For 7 crystals that contain silver, the following table gives the formation energy, density and mean nearest-neighbour distance. These values come from calculations with LDA, carried out in CP2K 2026.2. While the other values are calculated, the mean atomic mass simply follows from the chemical formula of each crystal. With LDA, volumes are usually slightly smaller than measured, and this leads to densities that are slightly too high. Calculations like these leave open whether every crystal listed here can be made. Some of them exist only on paper.

| crystal | structure | mean atomic mass (u) | formation energy (eV/atom) | density (g/cm³) | mean nearest-neighbour distance (Å) |
|---|---|---|---|---|---|
| AgSn | P4mm | 113.3 | 0.0971 | 9.06 | 2.912 |
| AgSn | NiAs type | 113.3 | 0.0406 | 8.57 | 2.788 |
| Ag2SnTe3 | Cmc2_1 | 119.5 | -0.0392 | 6.23 | 2.726 |
| AlGaCuAgTe4 | I-4 | 97.3 | -0.2601 | 5.79 | 2.578 |
| KAgF3 | cubic perovskite | 40.8 | -1.9840 | 4.42 | 2.300 |
| Zn2AlAgS4 | I-42m | 49.2 | -0.9022 | 4.21 | 2.287 |
| Ag2BiPO6 | R3 | 55.2 | -1.0504 | 7.55 | 1.871 |

On the whole, the formation energy and the mean nearest-neighbour distance rise together: where the formation energy is higher, the mean nearest-neighbour distance is mostly larger too, with some exceptions. Zn2AlAgS4 and KAgF3 run against this tendency. Zn2AlAgS4 has the higher formation energy (-0.9022 eV/atom against -1.9840 eV/atom), while its mean nearest-neighbour distance of 2.287 Å is smaller than the 2.300 Å of KAgF3. AgSn (P4mm) stands out with a mean nearest-neighbour distance of 2.912 Å, the largest in the table, while the mean nearest-neighbour distance of Ag2BiPO6, at 1.871 Å, is the smallest.